# Computed band gaps of selected crystals of space group P2_1/c

This table reports calculated band gaps for 15 crystals of space group P2_1/c. The calculations used PBEsol in Quantum ESPRESSO. Geometries were taken from a prior relaxation with PBE. The mean atomic mass is not a result of the calculations but follows directly from the chemical formula.

| crystal | band gap (eV) | mean atomic mass (u) |
|---|---|---|
| HfTaO4 | 0.0 | 70.57 |
| CoSb2 | 0.0 | 100.82 |
| NbWO4 | 0.0 | 56.79 |
| CdNiSb4 | 0.0 | 109.69 |
| WO2 | 0.0 | 71.95 |
| CdCoSb4 | 0.0 | 109.73 |
| WSe3 | 0.6 | 105.19 |
| WO3 | 1.2 | 57.96 |
| TaNO | 1.9 | 70.32 |
| ZrGeO4 | 2.3 | 37.98 |
| SiGeO4 | 2.6 | 27.45 |
| Na2TaSbO6 | 2.7 | 44.47 |
| ZrO2 | 3.6 | 41.07 |
| ZrHfO4 | 3.6 | 55.62 |
| Sr2ZrHfO6 | 3.8 | 54.09 |

Although the mean atomic mass of HfTaO4 (70.57 u) is close to that of TaNO (70.32 u), the band gap is 0.0 eV for HfTaO4 and 1.9 eV for TaNO. In most cases, the band gap is smaller where the mean atomic mass is higher. Comparing Sr2ZrHfO6 with SiGeO4 gives a counterexample. The mean atomic mass of Sr2ZrHfO6 (54.09 u) exceeds that of SiGeO4 (27.45 u), while the band gap of Sr2ZrHfO6 (3.8 eV) is larger than that of SiGeO4 (2.6 eV). For the 4 crystals that contain zirconium, the band gap averages 3.3 eV. The other crystals average 0.8 eV.